### Calculated ionisation energy and electron affinity for films that contain silicon

This table holds calculated ionisation energy and electron affinity for 6 films that contain silicon. The method is PBEsol, and the program is GPAW with local orbitals. Structure relaxation was done separately, with r2SCAN.

```
crystal           crystal structure             film  ionisation energy (eV)  electron affinity (eV)
SrGaSiH(11-20)                 P3m1            8.3 Å                    3.95                     3.4
Si2Ge2SnC(11-20)               P3m1            7.6 Å                    4.65                     4.6
SiGeSn2(11-20)                 P3m1  6.3 Å, H-capped                    4.85                     3.2
Si2GeSnC2(11-20)               P3m1            3.5 Å                    4.99                     4.1
SiGe(11-20)                wurtzite  3.9 Å, H-capped                    5.42                     2.3
SiO2(100)                  I4_1/amd            3.5 Å                    7.86                     2.6
```

Crystals with a larger electron affinity mostly have a lower ionisation energy. SrGaSiH(11-20) and Si2Ge2SnC(11-20) are one counterexample. The electron affinity of Si2Ge2SnC(11-20) (4.6 eV) is larger than that of SrGaSiH(11-20) (3.4 eV), but the ionisation energy of Si2Ge2SnC(11-20) (4.65 eV) is higher than that of SrGaSiH(11-20) (3.95 eV). Split the table: 3 crystals contain tin. Their mean electron affinity is 4.0 eV, against 2.8 eV for the rest. The electron affinity ranges from 2.3 eV for SiGe(11-20) up to 4.6 eV for Si2Ge2SnC(11-20).